Computed values of elastic constant C44, elastic constant C11 and elastic constant C33 in crystals that contain tungsten

Each row of the table is one of 18 crystals that contain tungsten. The columns hold elastic constant C44, elastic constant C11 and elastic constant C33. These were obtained from calculations with SevenNet-l3i5 in SevenNet.

```json
[
  {"crystal": "Ta2NbWP4 (P3m1)", "C44 (GPa)": 163.8, "C11 (GPa)": 308.0, "C33 (GPa)": 483},
  {"crystal": "Ta2CrWP4 (P3m1)", "C44 (GPa)": 147.2, "C11 (GPa)": 257.4, "C33 (GPa)": 364},
  {"crystal": "W5SiB2 (I4/mcm)", "C44 (GPa)": 146.8, "C11 (GPa)": 439.7, "C33 (GPa)": 429},
  {"crystal": "ZnAlW2 (P4/mmm)", "C44 (GPa)": 119.6, "C11 (GPa)": 325.2, "C33 (GPa)": 232},
  {"crystal": "HfWCN (P3m1)", "C44 (GPa)": 115.6, "C11 (GPa)": 458.4, "C33 (GPa)": 404},
  {"crystal": "Hf3W3Si2C4 (P3m1)", "C44 (GPa)": 113.0, "C11 (GPa)": 296.8, "C33 (GPa)": 276},
  {"crystal": "VWSi3Ge (P4mm)", "C44 (GPa)": 112.0, "C11 (GPa)": 280.0, "C33 (GPa)": 476},
  {"crystal": "ZrVWC2 (R3m)", "C44 (GPa)": 107.5, "C11 (GPa)": 336.0, "C33 (GPa)": 340},
  {"crystal": "CoWSi4 (P4/mmm)", "C44 (GPa)": 94.6, "C11 (GPa)": 186.0, "C33 (GPa)": 323},
  {"crystal": "HfWC (P3m1)", "C44 (GPa)": 88.9, "C11 (GPa)": 353.9, "C33 (GPa)": 366},
  {"crystal": "NbWC (R3m)", "C44 (GPa)": 62.3, "C11 (GPa)": 277.0, "C33 (GPa)": 320},
  {"crystal": "CoNiW2Si2 (R-3m)", "C44 (GPa)": 57.8, "C11 (GPa)": 197.4, "C33 (GPa)": 272},
  {"crystal": "TiAl6W (P4/mmm)", "C44 (GPa)": 54.6, "C11 (GPa)": 169.1, "C33 (GPa)": 179},
  {"crystal": "Sr3FeWO7 (I4mm)", "C44 (GPa)": 49.6, "C11 (GPa)": 222.3, "C33 (GPa)": 144},
  {"crystal": "CrAl10W (P312)", "C44 (GPa)": 40.5, "C11 (GPa)": 163.4, "C33 (GPa)": 182},
  {"crystal": "Nb2WCN2 (P-6m2)", "C44 (GPa)": 39.7, "C11 (GPa)": 428.4, "C33 (GPa)": 360},
  {"crystal": "CrW3MoN5 (P3m1)", "C44 (GPa)": 32.9, "C11 (GPa)": 500.0, "C33 (GPa)": 662},
  {"crystal": "Zn2WGeO6 (R3)", "C44 (GPa)": 25.0, "C11 (GPa)": 152.9, "C33 (GPa)": 133}
]
```

Of all crystals in the table, CrW3MoN5 has the highest elastic constant C33, with 662 GPa. Zn2WGeO6 has the lowest, with 133 GPa. The elastic constant C33 and the elastic constant C11 mostly rise together. Where the elastic constant C33 is higher, the elastic constant C11 is usually higher too.

The tendency does not hold for every pair. For Ta2CrWP4, the elastic constant C33 is higher than for ZnAlW2 (364 GPa and 232 GPa), but the elastic constant C11 is lower (257.4 GPa and 325.2 GPa). Averaged over the 3 crystals that contain nitrogen, the elastic constant C33 is 475 GPa. Averaged over the others, it is 301 GPa.